## Calculated mean nearest-neighbour distance, band gap and formation energy of crystals that contain gallium

We calculated the mean nearest-neighbour distance, band gap and formation energy for 8 crystals that contain gallium using LDA in CP2K, and the results are gathered in the table. The mean atomic mass column is derived from the formula and is not a computed property.

\begin{tabular}{lrrrr}
\hline
crystal & mean nearest-neighbour distance (Å) & mean atomic mass (u) & band gap (eV) & formation energy (eV/atom) \\
\hline
Ga3In5 (C2/m) & 3.0852 & 97.91 & 0.00 & 0.066 \\
Ga2InSb2As (Cm) & 2.5454 & 95.45 & 0.00 & -0.151 \\
YGa2B3As6 (P3m1) & 2.2629 & 59.19 & 0.00 & 0.069 \\
AlGa2BAs4 (R3m) & 2.2873 & 59.62 & 0.23 & -0.145 \\
Al3GaSb2AsP (Pm) & 2.4488 & 62.51 & 0.76 & -0.312 \\
AlGa2In2AsP4 (Cm) & 2.3922 & 59.49 & 1.02 & -0.352 \\
Al2GaInP4 (P1) & 2.3621 & 45.30 & 1.17 & -0.460 \\
GaAlN2 (Pmma) & 1.7926 & 31.18 & 1.67 & -0.765 \\
\hline
\end{tabular}

- As a rough rule in this set, the higher the mean atomic mass, the larger the mean nearest-neighbour distance, with some pairs breaking the pattern.
- Compare YGa2B3As6 with Al2GaInP4. The mean atomic mass is 59.19 u for YGa2B3As6 and 45.30 u for Al2GaInP4, so YGa2B3As6 has the higher mean atomic mass. Even so, its mean nearest-neighbour distance is smaller: 2.2629 Å against 2.3621 Å.
- At 3.0852 Å, Ga3In5 tops the table in mean nearest-neighbour distance, while GaAlN2 sits at the bottom with 1.7926 Å.